We report the elastic constant C11, heat capacity at 300 K, Grüneisen parameter and density of 8 crystals of space group I4_1md, calculated at the PET-OMAD-S level with UPET.

| crystal | C11 (GPa) | isobaric heat capacity at 300 K (J/(K·mol of atoms)) | Grüneisen parameter at 300 K | density (g/cm³) |
|---|---|---|---|---|
| NbN | 582 | 19.13 | 1.6 | 8.3 |
| TaP | 338 | 21.84 | 1.5 | 11.4 |
| MoP | 332 | 21.54 | 1.6 | 7.4 |
| NbP | 290 | 21.85 | 1.6 | 6.6 |
| MoAs | 273 | 23.23 | 1.6 | 8.9 |
| NbAs | 241 | 23.29 | 1.6 | 8.1 |
| LaAlSi | 115 | 23.18 | 1.6 | 4.8 |
| LaAlGe | 106 | 24.15 | 2.1 | 5.8 |

TaP shows the highest density of the set (11.4 g/cm³). At the other end lies LaAlSi, with 4.8 g/cm³. In broad terms, the elastic constant C11 tends to be higher where the density is higher. MoAs and MoP run counter to this tendency. The density of MoAs (8.9 g/cm³) exceeds that of MoP (7.4 g/cm³), whereas the elastic constant C11 of MoAs (273 GPa) is lower than that of MoP (332 GPa). The density varies non-monotonically through NbN 8.3 g/cm³, NbP 6.6 g/cm³, NbAs 8.1 g/cm³, a sequence in which only one element changes, down a single group.